This table collects minimum optical phonon frequency, lattice parameter a, density and maximum zone-centre phonon frequency without LO shift for 7 crystals of the Cu3Au type that contain lead, each calculated with PBEsol in VASP.

```
crystal,min. optical phonon at Γ (cm⁻¹),a (Å),density (g/cm³),"max. phonon at Γ, no LO shift (cm⁻¹)"
EuPb3,45.2,4.850,11.26,106.7
BaPb3,-33.9,5.022,9.96,113.7
MgPb3,40.5,4.817,9.60,120.9
SrPb3,15.3,4.941,9.77,125.4
Pt3Pb,84.9,4.068,19.54,157.5
Pd3Pb,96.4,4.038,13.28,185.3
Ni3Pb,112.7,3.750,12.07,232.1
```

Density ranges from 9.60 g/cm³ for MgPb3 up to 19.54 g/cm³ for Pt3Pb. As a rule, the entries with a higher density are also those with a higher minimum optical phonon frequency. BaPb3 and MgPb3 go against this: BaPb3 has the higher density of the two (9.96 g/cm³ against 9.60 g/cm³), yet its minimum optical phonon frequency is lower, −33.9 cm⁻¹ against 40.5 cm⁻¹. In Ni3Pb 12.07 g/cm³, Pd3Pb 13.28 g/cm³, Pt3Pb 19.54 g/cm³, only one element changes, going down a group, and the density increases every time.

The table gives the phonon frequencies. Imaginary frequencies are written with a minus sign, and their presence means this form of the structure is not stable.